# Crystals that contain oxygen and their minimum direct gap, effective electron mass and effective hole mass

The minimum direct gap, effective electron mass and effective hole mass given here for 9 crystals that contain oxygen are calculated values, obtained with LDA in GPAW. Prior to these calculations, the structures were relaxed with PBE.

<table>
<tr><th>crystal</th><th>minimum direct gap (eV)</th><th>electron mass (mₑ)</th><th>hole mass (mₑ)</th></tr>
<tr><td>TiSi3O8 (Immm)</td><td>1.5</td><td>1.4</td><td>1.50</td></tr>
<tr><td>SiGeO4 (P-42_1m)</td><td>2.5</td><td>0.3</td><td>1.31</td></tr>
<tr><td>LuYAl2O6 (P-3m1)</td><td>3.8</td><td>0.4</td><td>1.27</td></tr>
<tr><td>RbAg3O2 (P-3m1)</td><td>1.3</td><td>1.7</td><td>0.73</td></tr>
<tr><td>GeTeO4 (Cmmm)</td><td>1.5</td><td>0.9</td><td>0.56</td></tr>
<tr><td>NbGaO4 (Cmmm)</td><td>1.5</td><td>0.6</td><td>1.83</td></tr>
<tr><td>Na2TaNbO6 (P4/m)</td><td>2.1</td><td>0.4</td><td>1.66</td></tr>
<tr><td>TiGeO4 (P-42_1m)</td><td>1.3</td><td>1.3</td><td>1.70</td></tr>
<tr><td>HfSi2GeO8 (Cm)</td><td>3.6</td><td>0.5</td><td>4.18</td></tr>
</table>

A general tendency is observed for the minimum direct gap to fall as the effective electron mass rises. One departure is seen for LuYAl2O6, whose effective electron mass of 0.4 mₑ is larger than the 0.3 mₑ of SiGeO4, while its minimum direct gap of 3.8 eV is larger than the 2.5 eV of SiGeO4.